Table of Fermi velocities for crystals that contain sulfur

Using FLEUR with LDA (VWN), Fermi velocities were computed for 11 crystals that contain sulfur, and these values make up the table below. Before these calculations, all structures were relaxed with a different method, rev-vdW-DF2. The mean atomic mass is not a calculated result: it follows directly from the formula.

| crystal | structure | mean atomic mass (u) | mean Fermi velocity (×10⁵ m/s) |
|---|---|---|---|
| CuPbTeS | R3m | 108 | 6.0 |
| NiPtS2 | R3m | 79 | 4.8 |
| CdSnS2 | P4mm | 74 | 3.8 |
| ZnPbS2 | P4mm | 84 | 4.7 |
| TiSeS | P3m1 | 53 | 3.6 |
| TaS2 | R-3m | 82 | 5.2 |
| BePbTeS | R3m | 94 | 11.3 |
| MnS2 | R-3m | 40 | 2.4 |
| HgS | Cmcm | 116 | 6.7 |
| NbS2 | R-3m | 52 | 4.4 |
| PdPtTeS | R3m | 115 | 5.6 |

Of all entries, BePbTeS shows the highest Fermi velocity (11.3 ×10⁵ m/s), while MnS2 shows the lowest (2.4 ×10⁵ m/s). Next, set mean atomic mass against Fermi velocity. On the whole, the crystals with a higher mean atomic mass are those with a higher Fermi velocity. Compare PdPtTeS with BePbTeS. With 115 u against 94 u, PdPtTeS has the higher mean atomic mass, and still its Fermi velocity is lower: 5.6 ×10⁵ m/s against 11.3 ×10⁵ m/s. Averaged over the 3 crystals that contain tellurium, the Fermi velocity comes to 7.6 ×10⁵ m/s, compared with 4.5 ×10⁵ m/s for the rest.